### Computed maximum atomic spin moment and density of states near the Fermi level of films that contain boron

For 11 films that contain boron, the maximum atomic spin moment and density of states near the Fermi level given here were obtained from calculations with PBE, performed in CP2K 2026.2. Prior to these calculations, the structures were relaxed with PBEsol.

```
crystal	crystal structure	film	max. spin moment of an atom (μB)	DOS within 0.2 eV of the Fermi level (states/eV per atom)
Ga2Fe3B10(010)	–	8 Å, Ga at the surface	0.849	0.21
FeB4(010)	Pnnm	5.3 Å	0.814	0.39
Mn5Fe3Ru2B10(100)	–	7 Å, Ru at the surface	3.119	0.42
Mn5Fe3Os2B10(100)	–	7 Å, Os at the surface	3.148	0.43
MnFeB2(010)	Pmc2_1	12.1 Å	2.306	0.53
MnFe3B4(001)	–	8 Å, Mn at the surface	3.013	0.56
MnFe2Ni3B3(010)	–	8 Å, Mn at the surface	3.938	0.56
Fe3NiB4(001)	–	8 Å, Ni at the surface	1.914	0.58
Ga2Fe5B3(001)	–	7 Å, Ga at the surface	2.162	0.61
Fe2B(101)	I4/mcm	4.8 Å	2.647	0.78
FeB(001)	Cmcm	4.4 Å	2.124	0.82
```

No evident connection between the density of states near the Fermi level and the maximum atomic spin moment can be discerned in these data. A comparison of averages gives a mean maximum atomic spin moment of 3.105 μB for the 5 crystals that contain manganese, against 1.752 μB for all other entries.